We calculate the mean nearest-neighbour distance and surface energy of 9 films with (10-10) faces with SevenNet-0 in SevenNet, and the following table reports the results.

```
crystal         crystal structure    film  mean nearest-neighbour distance (Å)  surface energy (J/m²)
TlBiTe2(10-10)               R-3m   4.0 Å                                3.086                    0.2
InSb(10-10)              wurtzite   8.0 Å                                2.827                    0.3
PtPb(10-10)             NiAs type   3.7 Å                                2.817                    0.6
CrPdSb2(10-10)              P-3m1  14.1 Å                                2.719                    0.6
TaCu(10-10)                  R-3m   6.4 Å                                2.638                    1.4
FePd(10-10)             NiAs type   9.3 Å                                2.523                    1.4
GaAs(10-10)              wurtzite  17.5 Å                                2.467                    0.5
ScNbInC(10-10)             P6_3mc  11.3 Å                                2.370                    1.7
GaN(10-10)               wurtzite  11.2 Å                                1.911                    1.5
```

Crystals with a higher surface energy mostly have a smaller mean nearest-neighbour distance. TaCu(10-10) and GaAs(10-10) depart from the trend. With a surface energy of 1.4 J/m², TaCu(10-10) exceeds GaAs(10-10) (0.5 J/m²), yet the mean nearest-neighbour distance of TaCu(10-10), 2.638 Å, is larger than that of GaAs(10-10), 2.467 Å. For the mean nearest-neighbour distance, TlBiTe2(10-10) marks the upper end of the table at 3.086 Å, and GaN(10-10) marks the lower end at 1.911 Å.